# Elastic constant C12, formation energy and elastic constant C11 for crystals that contain gold

For 14 crystals that contain gold, the table lists elastic constant C12, formation energy and elastic constant C11 as calculated at the MACE-MPA-0 level in MACE.

```json
[
  {"crystal": "In2AuSn (P-6m2)", "C12 (GPa)": 40.17, "formation energy (eV/atom)": -0.05, "C11 (GPa)": 31.2},
  {"crystal": "AgAuPb4 (I422)", "C12 (GPa)": 42.25, "formation energy (eV/atom)": -0.04, "C11 (GPa)": 56.7},
  {"crystal": "BaAu4As2 (R-3m)", "C12 (GPa)": 57.65, "formation energy (eV/atom)": -0.30, "C11 (GPa)": 80.2},
  {"crystal": "AuSn3 (Cu3Au type)", "C12 (GPa)": 64.39, "formation energy (eV/atom)": 0.03, "C11 (GPa)": 66.2},
  {"crystal": "Au4SO (P-43m)", "C12 (GPa)": 65.79, "formation energy (eV/atom)": -0.03, "C11 (GPa)": 70.0},
  {"crystal": "CrAuTe2 (P-3m1)", "C12 (GPa)": 68.10, "formation energy (eV/atom)": -0.05, "C11 (GPa)": 90.1},
  {"crystal": "Ga2AgAu (Heusler)", "C12 (GPa)": 71.46, "formation energy (eV/atom)": -0.04, "C11 (GPa)": 67.1},
  {"crystal": "LuAuO2 (P6_3/mmc)", "C12 (GPa)": 75.31, "formation energy (eV/atom)": -2.44, "C11 (GPa)": 199.6},
  {"crystal": "Zn4CdCoAu2 (R-3m)", "C12 (GPa)": 94.71, "formation energy (eV/atom)": -0.05, "C11 (GPa)": 155.7},
  {"crystal": "InAu6Sn (P4/mmm)", "C12 (GPa)": 96.35, "formation energy (eV/atom)": -0.06, "C11 (GPa)": 111.8},
  {"crystal": "Zn2NiAu (P4/mmm)", "C12 (GPa)": 96.57, "formation energy (eV/atom)": -0.20, "C11 (GPa)": 174.4},
  {"crystal": "In2Au3Pd3 (R-3m)", "C12 (GPa)": 109.62, "formation energy (eV/atom)": -0.28, "C11 (GPa)": 172.3},
  {"crystal": "MnAu (CsCl type)", "C12 (GPa)": 111.63, "formation energy (eV/atom)": -0.04, "C11 (GPa)": 118.8},
  {"crystal": "MnAlFeAu (F-43m)", "C12 (GPa)": 138.86, "formation energy (eV/atom)": -0.11, "C11 (GPa)": 167.5}
]
```

Of all entries, AuSn3 shows the highest formation energy (0.03 eV/atom) and LuAuO2 the lowest (−2.44 eV/atom). Where the formation energy is higher, the elastic constant C11 tends to be lower. Au4SO and In2AuSn go against this: Au4SO has the higher formation energy of the two (−0.03 eV/atom against −0.05 eV/atom), yet its elastic constant C11 is higher (70.0 GPa against 31.2 GPa).